## Calculated effective electron mass and band gap of crystals that contain aluminium

The effective electron mass and band gap of 11 crystals that contain aluminium are given below. These values come from calculations with LDA in GPAW. The crystal structures were relaxed beforehand with PBEsol.

| crystal | structure | electron mass (mₑ) | band gap (eV) |
|---|---|---|---|
| AlBN2 | Pmc2_1 | 0.70 | 4.0 |
| SrZrAl2O6 | I-42m | 1.30 | 2.8 |
| YAlO3 | cubic perovskite | 0.44 | 2.8 |
| AlGa2N3 | R3 | 0.23 | 2.7 |
| YAl2InO6 | P-3m1 | 0.41 | 2.6 |
| AlGa5N6 | Cm | 0.20 | 2.2 |
| AlGaIn2O6 | P-6m2 | 0.23 | 1.8 |
| Al2S3 | R3 | 0.25 | 1.7 |
| Al3GaAs2P2 | Pm | 0.17 | 1.2 |
| AlIn2P3 | I-4m2 | 0.10 | 1.2 |
| Al2InAs2P | I-4m2 | 0.09 | 1.1 |

There is a general trend between the effective electron mass and the band gap. It is not strict, but a larger effective electron mass mostly means a larger band gap. An example against the trend is Al2S3 compared with AlGa5N6. With 0.25 mₑ against 0.20 mₑ, Al2S3 has the larger effective electron mass. Its band gap, however, is smaller: 1.7 eV against 2.2 eV. Of all the crystals, SrZrAl2O6 has the largest effective electron mass, with 1.30 mₑ. At the other end stands Al2InAs2P, with 0.09 mₑ.